Maximum shift of a host atom, defect formation energy and outward shift of the neighbours for a set of silicon vacancies

For 8 silicon vacancies, we calculated maximum shift of a host atom, defect formation energy and outward shift of the neighbours with MACE-MPA-0, using MACE. The results are given in the following table.

| crystal | crystal structure | defect | max. shift of a host atom (Å) | defect formation energy (eV) | mean outward shift of neighbours (Å) |
|---|---|---|---|---|---|
| MgSiO3 | Pnma | Si vacancy, cell of 39 atoms | 0.37 | 12.0 | 0.18 |
| Co3NiSi8 | Cmmm | Si vacancy (next to 3 Co and 1 Ni), cell of 23 atoms | 0.06 | 1.9 | 0.05 |
| In2Si2O7 | C2/m | Si vacancy, cell of 32 atoms | 0.26 | 14.6 | -0.01 |
| WMoSi3Ge | P4mm | Si vacancy (next to 1 Ge, 1 Mo, 4 Si and 4 W), cell of 23 atoms | 0.11 | 2.4 | -0.03 |
| SiGe3 | Cm | Si vacancy (site 3 of 3), cell of 35 atoms | 0.27 | 2.1 | -0.26 |
| Si10Ge12SnPb | P1 | Si vacancy (site 6 of 10), cell of 23 atoms | 0.58 | 1.5 | -0.35 |
| Si4Ge3 | R3m | Si vacancy (site 6 of 8), cell of 41 atoms | 1.96 | 2.5 | -0.53 |
| SiGe | P3m1 | Si vacancy (site 3 of 6), cell of 35 atoms | 1.94 | 2.1 | -0.56 |

When the crystals are compared pairwise, the one with the larger outward shift of the neighbours mostly has the smaller maximum shift of a host atom. Not every pair follows the rule. For the Si vacancy in MgSiO3 the outward shift of the neighbours is 0.18 Å and for the Si vacancy in WMoSi3Ge it is -0.03 Å, yet the maximum shift of a host atom of the Si vacancy in MgSiO3 (0.37 Å) is larger than that of the Si vacancy in WMoSi3Ge (0.11 Å). Of all entries, the Si vacancy in Co3NiSi8 shows the smallest maximum shift of a host atom, 0.06 Å, and the Si vacancy in Si4Ge3 the largest, 1.96 Å. The 5 crystals that contain germanium have a mean maximum shift of a host atom of 0.97 Å, the others one of 0.23 Å.

The defects are neutral, and their energies refer to atoms exchanged with the pure elements.